Net spin moment per atom and effective hole mass of crystals of four elements

This table covers 8 crystals of four elements. Its columns give the net spin moment per atom and effective hole mass. The numbers come from PBEsol calculations run in GPAW 26.7.0.

| crystal | structure | net moment per atom (μB) | hole mass (mₑ) |
|---|---|---|---|
| CaMnCdO4 | I4mm | 0.000 | 2.206 |
| BaFe2SnO6 | R3 | 0.000 | 1.782 |
| MnTl4SnF12 | R-3m | 0.167 | 2.474 |
| NiWPb2O6 | Fm-3m | 0.200 | 0.716 |
| Na3Cr3GeO8 | P2/m | 0.200 | 3.038 |
| KNaNiF4 | I4mm | 0.286 | 1.241 |
| SrMnTeO6 | P312 | 0.333 | 3.582 |
| MnZnAl4Te8 | C2 | 0.357 | 0.309 |

Some crystals contain oxygen. There are 5 of them. On average, their net spin moment per atom is 0.147 μB. For the others, the average is 0.270 μB. Does the effective hole mass depend on the net spin moment per atom here? The table gives no clear sign of it.

One caution applies here. Some of these crystals exist only on paper. Calculations of this kind do not tell us whether all of them can be made.